Each row of the table is one of 11 crystals that contain hafnium, and the columns give the minimum direct gap, formation energy and effective electron mass. These numbers were not measured but calculated, with PBE in Quantum ESPRESSO.

```
crystal,minimum direct gap (eV),formation energy (eV/atom),electron mass (mₑ)
Sr3Zr2HfO9 (P4/mmm),3.7,-3.28,0.5
Zr3Hf2O10 (I4/mmm),3.5,-3.40,0.9
Mg2ZrHfO6 (P4/mmm),0.8,-2.55,0.2
HfO2 (I4_1/amd),4.7,-3.49,0.6
ZrHfSiGeO8 (I-4m2),4.7,-2.85,1.6
HfSi5N8 (I-4),3.3,-0.97,0.5
RbLaZrHfO6 (Cm),3.6,-3.22,0.8
HfSi7C8 (P3m1),1.1,-0.18,0.5
LiHf2AlO6 (Pmm2),2.8,-2.84,0.5
HfWO5 (I4mm),1.6,-2.60,0.5
HfIn2GeO7 (Cm),2.4,-2.07,0.4
```

Comparing any two crystals in the table, the one with the larger minimum direct gap will usually have the larger effective electron mass too. This is a general pattern rather than a rule without exceptions. We can see an exception when we compare Sr3Zr2HfO9 with Zr3Hf2O10. Sr3Zr2HfO9 has the larger minimum direct gap (3.7 eV against 3.5 eV), and yet its effective electron mass of 0.5 mₑ is smaller than the 0.9 mₑ of Zr3Hf2O10. Let us look at one more case that does not follow the pattern. For HfIn2GeO7 the minimum direct gap is 2.4 eV and for HfSi7C8 it is 1.1 eV, so HfIn2GeO7 has the larger minimum direct gap. Even so, its effective electron mass of 0.4 mₑ is smaller than the value of 0.5 mₑ for HfSi7C8.